We calculated the outward shift of the neighbours and density of states near the Fermi level of 16 point defects in crystals that contain germanium with PBEsol, running the calculations in GPAW. The table gathers the results.

| crystal | crystal structure | defect | mean outward shift of neighbours (Å) | DOS within 0.4 eV of the Fermi level (states/eV per atom) |
|---|---|---|---|---|
| Si4Ge3Sn2C3 | P3m1 | Sn vacancy (4-fold site), cell of 35 atoms | 0.244 | 0.24 |
| CoNiGe4 | R-3m | Ge-on-Co antisite, cell of 24 atoms | 0.158 | 0.37 |
| Ge5Sn3 | P-43m | Sn-on-Ge antisite (next to 1 Ge and 3 Sn), cell of 32 atoms | 0.126 | 0.07 |
| BeGeAsP | R3m | As vacancy, cell of 27 atoms | 0.121 | 0.14 |
| Ge3Sn | P6_3mc | Sn-on-Ge antisite (next to 1 Ge and 3 Sn), cell of 32 atoms | 0.113 | 0.11 |
| Si4GeC3 | P-43m | Ge-on-Si antisite, cell of 32 atoms | 0.077 | 0.12 |
| Si4GeSn2C5 | P3m1 | Sn vacancy (site 2 of 2), cell of 35 atoms | 0.054 | 0.16 |
| Si7Ge | R3 | Ge-on-Si antisite (site 2 of 3), cell of 32 atoms | 0.051 | 0.14 |
| ScTaGe2Te2 | P4mm | Te vacancy (5-fold site), cell of 23 atoms | 0.012 | 0.36 |
| Nb3Ge | Pm-3n | Nb vacancy, cell of 31 atoms | 0.003 | 0.98 |
| SiGe2Sn | R3m | Si-on-Ge antisite (next to 3 Si and 1 Sn), cell of 28 atoms | -0.042 | 0.08 |
| HfTa2Ge6 | C222 | Ge vacancy (next to 5 Ge, 3 Hf and 2 Ta), cell of 35 atoms | -0.043 | 0.33 |
| Ti4Si3Ge | P2/m | Ti vacancy (site 2 of 2), cell of 31 atoms | -0.055 | 0.63 |
| Ge7C | P3m1 | C-on-Ge antisite (site 3 of 7), cell of 32 atoms | -0.309 | 0.16 |
| Si2GeC | Cm | Ge vacancy (site 2 of 3), cell of 35 atoms | -0.374 | 0.17 |
| Si3Ge2C | P3m1 | Si vacancy (next to 4 Ge), cell of 23 atoms | -0.390 | 0.23 |

Plotting density of states near the Fermi level against outward shift of the neighbours for these crystals would give no clear trend. A mean outward shift of the neighbours of 0.099 Å for the 5 crystals that contain tin stands against -0.068 Å for all the others. For outward shift of the neighbours, the table runs from -0.390 Å for the Si vacancy in Si3Ge2C up to 0.244 Å for the Sn vacancy in Si4Ge3Sn2C3.